Below, 7 crystals of two elements are listed together with their density of states near the Fermi level and Fermi velocity. All values were obtained from calculations with LDA+SOC in VASP. Prior to these calculations, the structures were relaxed with PBEsol.

```
crystal          DOS within 0.2 eV of the Fermi level (states/eV per atom)  mean Fermi velocity (×10⁵ m/s)
NaP (P4/mmm)                                                          0.27                            10.9
NaSn (P4/mmm)                                                         0.45                             9.6
NaBi (P4/mmm)                                                         0.32                             9.2
IrW (CsCl type)                                                       1.62                             4.0
CuW (CsCl type)                                                       1.05                             3.9
AgW (CsCl type)                                                       1.19                             3.5
AuW (CsCl type)                                                       1.25                             3.2
```

Among the crystals listed, NaP has the highest Fermi velocity, at 10.9 ×10⁵ m/s, and AuW the lowest, at 3.2 ×10⁵ m/s. Crystals with a higher Fermi velocity tend to have a lower density of states near the Fermi level.

The tendency is not followed by IrW and AgW. Although the Fermi velocity of IrW is higher (4.0 ×10⁵ m/s against 3.5 ×10⁵ m/s), its density of states near the Fermi level is higher than that of AgW (1.62 states/eV per atom against 1.19 states/eV per atom). In the series CuW 3.9 ×10⁵ m/s, AgW 3.5 ×10⁵ m/s, AuW 3.2 ×10⁵ m/s, one element is replaced by the next one down its group, and the Fermi velocity falls at each step. A mean Fermi velocity of 9.9 ×10⁵ m/s is found for the 3 crystals that contain sodium. The others average 3.6 ×10⁵ m/s.